For 12 point defects in crystals that contain aluminium, the gap between filled and empty levels and maximum atomic spin moment were calculated with mBJ using VASP. The results are tabulated below. The geometries came from an earlier relaxation with r2SCAN.

| crystal | crystal structure | defect | gap between filled and empty levels (eV) | max. spin moment of an atom (μB) |
|---|---|---|---|---|
| AlBO3 | R-3c | Zn-doped, cell of 40 atoms | 0.000 | 0.23 |
| Li3AlH6 | R-3 | Hg-doped, cell of 40 atoms | 0.000 | 0.10 |
| AlInAsP | P3m1 | Sn-doped, cell of 36 atoms | 0.000 | 0.23 |
| Y3AlN4 | P-43m | N vacancy, cell of 31 atoms | 0.732 | 0.05 |
| YAl3O6 | R3 | 16.7% Ge | 0.949 | 0.46 |
| Al3B4N7 | R3m | 4.76% C | 0.979 | 0.39 |
| ZnAlGaS4 | I-4 | Bi-doped, cell of 35 atoms | 0.993 | 0.48 |
| InAlN2 | R3m | In vacancy, cell of 27 atoms | 1.125 | 0.58 |
| Al2InN3 | Cmc2_1 | Al vacancy (site 1 of 2), cell of 23 atoms | 1.155 | 0.58 |
| Zn3Al2S6 | R3 | As-doped, cell of 33 atoms | 1.669 | 0.41 |
| Al3InN4 | P-43m | Fe-doped, cell of 32 atoms | 2.392 | 3.88 |
| Al2O3 | C2/m | Al vacancy (4-fold site), cell of 29 atoms | 2.687 | 0.77 |

The maximum atomic spin moment mostly rose with the gap between filled and empty levels across the table. An exception appeared between the N vacancy in Y3AlN4 and Zn-doped AlBO3. The gap between filled and empty levels was 0.732 eV for the N vacancy in Y3AlN4 and 0.000 eV for Zn-doped AlBO3, but the maximum atomic spin moment was 0.05 μB and 0.23 μB, so the maximum atomic spin moment of the N vacancy in Y3AlN4 was smaller. The comparison of As-doped Zn3Al2S6 with Bi-doped ZnAlGaS4 also went against the tendency: with the larger gap between filled and empty levels of the two (1.669 eV against 0.993 eV), As-doped Zn3Al2S6 still had the smaller maximum atomic spin moment (0.41 μB against 0.48 μB).